## Lattice parameter a, band gap and formation energy for crystals of space group R32 that contain nitrogen

For 8 crystals of space group R32 that contain nitrogen, lattice parameter a, band gap and formation energy were calculated with rev-vdW-DF2, using VASP.

```
crystal   a (Å)  band gap (eV)  formation energy (eV/atom)
B3SbN2   4.3943          0.414                     -0.3686
Ta2WN3   5.0525          0.000                     -1.0026
Ta2NbN3  5.1074          0.000                     -1.3235
InBN2    5.1257          0.000                     -0.1696
B3AsN2   4.4238          1.018                     -0.5365
AlBN2    4.8664          1.679                     -1.0162
B3PN2    4.4434          1.664                     -0.6685
Ta2VN3   4.9993          0.000                     -1.3335
```

Down one group the band gap falls steadily, as the series B3PN2 1.664 eV, B3AsN2 1.018 eV, B3SbN2 0.414 eV shows. Crystals with a larger band gap mostly have a smaller lattice parameter a.

Compare AlBN2 and B3SbN2: the band gap is larger for AlBN2 (1.679 eV, against 0.414 eV), but the lattice parameter a is larger (4.8664 Å, against 4.3943 Å). Averaged over the 5 crystals that contain boron, the band gap is 0.955 eV. The remaining crystals average 0.000 eV.